Listed below are the minimum direct gaps of 6 crystals that contain silicon, as calculated with vdW-DF in SIESTA. Before these calculations, the crystal structures had been relaxed with r2SCAN. Unlike the other columns, the mean atomic mass was not calculated but taken from the formula.

| crystal | structure | minimum direct gap (eV) | mean atomic mass (u) |
|---|---|---|---|
| Si7Ge | R3m | 1.446 | 34 |
| Si2Ge | C2/m | 0.742 | 43 |
| SiGe3 | C2/m | 0.675 | 61 |
| SiGe4 | C2/m | 0.649 | 64 |
| Si14GeSn | P-4m2 | 0.502 | 37 |
| Si14GePb | P-4m2 | 0.217 | 42 |

Of all entries, Si7Ge has the largest minimum direct gap (1.446 eV) and Si14GePb the smallest (0.217 eV). No clear connection between mean atomic mass and minimum direct gap can be seen in these data.